For 16 crystals of three elements, we calculated the band gap and density with SCAN+rVV10 in VASP, and the results are collected in the table below. The mean atomic mass is not a calculated quantity but follows directly from the chemical formula.

```
crystal,mean atomic mass (u),band gap (eV),density (g/cm³)
AlSiP (P3m1),28.7,1.28,2.345
CaHF (P4/nmm),20.0,3.02,2.503
CaHF (P4_222),20.0,3.73,2.507
Ti3AlN (Pm-3m),36.9,0.00,4.412
AlAgS2 (P3m1),49.7,2.31,4.577
Li2AlRh (F-43m),35.9,0.00,4.618
GeSiC2 (P3m1),31.2,1.96,4.681
In3AsP2 (I-4m2),80.2,0.62,5.085
CdSiAs2 (I-42d),72.6,1.05,5.101
TiMoSi4 (P4/mmm),42.7,0.00,5.202
Ti3TaSi8 (C222),45.8,0.00,5.427
GaInTe3 (Cmc2_1),113.5,0.64,5.872
ScIn3N4 (P-43m),55.7,1.38,6.087
Ag2MoO4 (spinel),53.7,2.24,6.341
CdPbSe2 (P4/mmm),119.4,0.00,7.669
HfCdN2 (P3m1),79.7,1.42,9.863
```

Crystals with a higher mean atomic mass tend to have a higher density as well. Exceptions do occur. In3AsP2 has a higher mean atomic mass than Ag2MoO4 (80.2 u against 53.7 u), yet its density is lower (5.085 g/cm³ against 6.341 g/cm³).

Despite heavier atoms, In3AsP2 falls below Ag2MoO4 in density. Each atom of In3AsP2 occupies 26.2 Å³, compared with 14.1 Å³ in Ag2MoO4, and since density is mean atomic mass over volume per atom, this larger volume decides the comparison. A further exception is Ti3AlN compared with GeSiC2: its mean atomic mass is higher (36.9 u against 31.2 u), yet its density is lower (4.412 g/cm³ against 4.681 g/cm³). Although its atoms are heavier, Ti3AlN is the less dense of the two because they take up more room: 13.9 Å³ per atom against 11.1 Å³ for GeSiC2. Since density is mean atomic mass over volume per atom, the larger volume outweighs the higher mass. The 3 crystals that contain cadmium have a mean density of 7.544 g/cm³, compared with 4.589 g/cm³ for the rest. At 9.863 g/cm³, the density of HfCdN2 is the highest in the table. That of AlSiP, 2.345 g/cm³, is the lowest. In3AsP2 and HfCdN2 have nearly the same mean atomic mass (80.2 u and 79.7 u) but clearly different densities (5.085 g/cm³ and 9.863 g/cm³).